The table covers 13 crystals of space group P2_1/m that contain cobalt. Its columns give the net spin moment per atom and volume per atom, as calculated with PBE in VASP. The mean atomic mass depends only on the formula. The calculations do not affect it.

| crystal | net moment per atom (μB) | volume per atom (Å³) | mean atomic mass (u) |
|---|---|---|---|
| SrCoPdBi2 | 0.298 | 24.88 | 134.2 |
| CoPt5Ge5 | 0.000 | 16.40 | 127.0 |
| Ta3Co3SiGe2 | 0.000 | 13.90 | 99.2 |
| Hf3CoPd2Si3 | 0.000 | 15.65 | 99.1 |
| Hf3Co3SiGe2 | 0.026 | 14.96 | 98.4 |
| InCo2AgAs7 | 0.000 | 20.52 | 78.6 |
| CoCuAg | 0.553 | 13.79 | 76.8 |
| CoNiCuSn | 0.319 | 13.48 | 75.0 |
| InCoAu2P7 | 0.000 | 18.53 | 71.3 |
| Ca4LaCo5 | 0.413 | 22.55 | 59.4 |
| FeCo | 2.179 | 11.39 | 57.4 |
| Ti4CoNiCu2 | 0.135 | 14.01 | 54.5 |
| SrCa4Co5 | 0.512 | 23.18 | 54.3 |

The volume per atom of SrCoPdBi2 is 24.88 Å³. This is the largest value in the table. The volume per atom of FeCo is the smallest, at 11.39 Å³. In this table, the volume per atom and the net spin moment per atom show no clear relation. The mean volume per atom is 13.76 Å³ for the 3 crystals that contain copper. It is 18.20 Å³ for the rest.